## Results for crystals of space group R3m: minimum direct gap, density and lattice parameter a

For 6 crystals of space group R3m, the table lists minimum direct gap, density and lattice parameter a. These are calculated values, obtained with PBEsol+D3(BJ) in the unnamed plane-wave code. Unlike the other values, the mean atomic mass does not depend on the calculations, only on the formula.

| crystal | mean atomic mass (u) | minimum direct gap (eV) | density (g/cm³) | a (Å) |
|---|---|---|---|---|
| Sb2Te2S | 106.2 | 0.248 | 6.536 | 4.087 |
| WS2 | 82.7 | 2.037 | 8.361 | 3.120 |
| ScZnGaO4 | 34.9 | 2.443 | 5.241 | 3.253 |
| InGaZnO4 | 44.8 | 1.233 | 6.480 | 3.298 |
| ZnAlGaO4 | 32.3 | 1.986 | 5.275 | 3.108 |
| Al2O3 | 20.4 | 4.195 | 3.778 | 3.002 |

On the whole, crystals with a larger minimum direct gap have a smaller lattice parameter a, though not without exceptions. ScZnGaO4 has a larger minimum direct gap than ZnAlGaO4 (2.443 eV against 1.986 eV), but its lattice parameter a, 3.253 Å, is larger than that of ZnAlGaO4, 3.108 Å. Of all the crystals here, Al2O3 has the largest minimum direct gap (4.195 eV) and Sb2Te2S the smallest (0.248 eV).